Listed below are 6 crystals of space group P-3m1 together with their minimum optical phonon frequency, volume per atom and maximum zone-centre phonon frequency without LO shift. These quantities were computed with PBE, and the calculations were run in VASP 6.6.1.

| crystal | min. optical phonon at Γ (cm⁻¹) | volume per atom (Å³) | max. phonon at Γ, no LO shift (cm⁻¹) |
|---|---|---|---|
| K2PtC2 | 52 | 24.607 | 1782 |
| TaNbC | 75 | 14.072 | 626 |
| Sr2Li2Mg2O5 | 91 | 12.053 | 614 |
| Ag3Bi2SbS6 | -75 | 22.179 | 240 |
| CoAgAs2 | 65 | 17.190 | 221 |
| CoNiTe2 | 90 | 18.069 | 206 |

The table shows a tendency for the volume per atom to decrease as the minimum optical phonon frequency increases, such that crystals with a higher minimum optical phonon frequency mostly have a smaller volume per atom. One deviation concerns K2PtC2 and Ag3Bi2SbS6. The minimum optical phonon frequency is higher for K2PtC2, at 52 cm⁻¹ against -75 cm⁻¹, but the volume per atom of K2PtC2, 24.607 Å³, is larger than that of Ag3Bi2SbS6, 22.179 Å³. The largest volume per atom in the table belongs to K2PtC2, with 24.607 Å³. The smallest volume per atom is that of Sr2Li2Mg2O5, with 12.053 Å³. Volumes obtained with PBE are generally a little larger than measured values, so that the densities are somewhat underestimated. In the table of phonon frequencies, a negative value denotes an imaginary frequency, which indicates that the structure is not stable in this form.